### Calculated effective electron masses for crystals that contain oxygen

The following table gives calculated effective electron masses for 9 crystals that contain oxygen. The calculations used LDA and were carried out with CP2K. Before the present calculations, each structure was relaxed with PBEsol. Unlike the other columns, the mean atomic mass is obtained from the formula alone. Whether all of these crystals can be made is beyond what such calculations show, and some of them exist only on paper.

```
crystal             mean atomic mass (u)  electron mass (mₑ)
ScZn2Al3O8 (Cm)                    27.48                0.33
ZrO2 (P2_1/c)                      41.07                1.39
TiGeO4 (Pmn2_1)                    30.75                0.63
Cd2H2BrClO2 (P3m1)                 46.77                0.26
YScAl2O6 (R3)                      28.38                0.72
ScAlBi2O6 (R3)                     58.59                0.56
AlBiO3 (R3c)                       56.79                0.39
AlGaO3 (Cm)                        28.94                0.32
Sc3InO6 (R3)                       34.57                0.60
```

Within the table, the effective electron mass is largest for ZrO2, at 1.39 mₑ, and smallest for Cd2H2BrClO2, at 0.26 mₑ. No systematic connection between the mean atomic mass and the effective electron mass is apparent in these data.